Calculations with r2SCAN in VASP provided the change in volume per atom and distance to the site's neighbours of the 15 point defects in crystals that contain copper collected in the following table.

| crystal | crystal structure | defect | change in volume (%) | mean distance to neighbours (Å) |
|---|---|---|---|---|
| CuPN2 | I-42d | 25% Mo | 6.918 | 1.94 |
| SrCuAs | P6_3/mmc | 12.5% Sn | 2.636 | 2.55 |
| Cr4AlCuSe8 | F-43m | 6.25% I | 2.234 | 2.73 |
| Cu2AuPd6Sn3 | Pmmm | 25% Ga | 1.491 | 2.83 |
| Ti2Cu | I4/mmm | 11.1% Au | 1.464 | 2.81 |
| Cu | fcc | 3.7% V | 1.463 | 2.56 |
| CuAsS | Pnma | 12.5% Zn | 1.296 | 2.39 |
| Al3Cu2 | P-3m1 | Pt-doped, cell of 30 atoms | 1.044 | 2.64 |
| MgCuO2 | P2_1/m | 12.5% N | 1.021 | 2.12 |
| Al3NiCu | P-3m1 | Li-doped, cell of 30 atoms | 0.534 | 2.59 |
| TiAl2NiCu4 | Pmmm | 12.5% Ge, +1% biaxial strain in the (010) plane | 0.334 | 2.66 |
| CrCuSe2 | R3m | 14.3% Co | 0.052 | 2.45 |
| Ba2YCu3O7 | Pmmm | 7.14% N | 0.022 | 1.88 |
| Cu2AgSn | P-6m2 | Cd-doped, cell of 32 atoms | 0.022 | 2.72 |
| ZrCuSiAs | P4/nmm | 12.5% Ni | -0.697 | 2.67 |

Among the crystals in the table, Cu2AuPd6Sn3 with 25% Ga has the largest distance to the site's neighbours, at 2.83 Å, and Ba2YCu3O7 with 7.14% N has the smallest distance to the site's neighbours, at 1.88 Å. In the present set, the change in volume per atom offers no clear indication of the distance to the site's neighbours.